For 7 films that contain cadmium, the table gives ionisation energy, minimum direct gap and electron affinity. The values come from PBE calculations run in GPAW. Before these calculations, all structures had been relaxed with PBEsol.

| crystal | crystal structure | film | ionisation energy (eV) | minimum direct gap (eV) | electron affinity (eV) |
|---|---|---|---|---|---|
| Cd2SeS(11-20) | R-3m | 7.8 Å | 5.1 | 0.173 | 4.90 |
| CdHgSeS(11-20) | R3m | 6.4 Å | 5.5 | 1.192 | 4.35 |
| CdHgTeSe(11-20) | P3m1 | 6.7 Å | 5.4 | 1.363 | 4.07 |
| CdSe(11-20) | wurtzite | 6.4 Å | 5.8 | 1.790 | 4.02 |
| Cd3TeSe2(11-20) | P3m1 | 6.6 Å | 5.5 | 1.541 | 3.91 |
| Cd4HgTe5(100) | Imm2 | 6.9 Å | 5.1 | 1.427 | 3.68 |
| MgCdSe2(110) | I-42d | 4.2 Å | 6.1 | 2.651 | 3.43 |

Of all entries, Cd2SeS(11-20) has the largest electron affinity (4.90 eV) and MgCdSe2(110) the smallest (3.43 eV). Crystals with a larger electron affinity mostly have a smaller minimum direct gap. Compare CdSe(11-20) with Cd4HgTe5(100). CdSe(11-20) has the larger electron affinity, 4.02 eV against 3.68 eV, and still its minimum direct gap of 1.790 eV is larger than the 1.427 eV of Cd4HgTe5(100).